**Single layers, with maximum atomic spin moment and density of states near the Fermi level**

Each of the 8 single layers in this table has its maximum atomic spin moment and density of states near the Fermi level given, calculated with PBE in GPAW 26.7.0.

| crystal | max. spin moment of an atom (μB) | DOS within 0.2 eV of the Fermi level (states/eV per atom) |
|---|---|---|
| Mn2BiPS6 | 3.611 | 0.37 |
| CrCoS2Br2 | 2.659 | 0.20 |
| Mg3CuCl8 | 0.534 | 0.38 |
| MnAlGaTe4 | 3.948 | 0.30 |
| MnInBiTe4 | 4.063 | 0.25 |
| Fe2SbPSe6 | 0.902 | 0.81 |
| ReW2SeS5 | 0.497 | 0.42 |
| MnAlGaSe4 | 3.951 | 0.25 |

Crystals with a larger maximum atomic spin moment mostly have a lower density of states near the Fermi level. CrCoS2Br2 and MnAlGaTe4 are one counterexample. The maximum atomic spin moment of MnAlGaTe4 (3.948 μB) is larger than that of CrCoS2Br2 (2.659 μB), but the density of states near the Fermi level of MnAlGaTe4 (0.30 states/eV per atom) is higher than that of CrCoS2Br2 (0.20 states/eV per atom). The density of states near the Fermi level ranges from 0.20 states/eV per atom for CrCoS2Br2 up to 0.81 states/eV per atom for Fe2SbPSe6.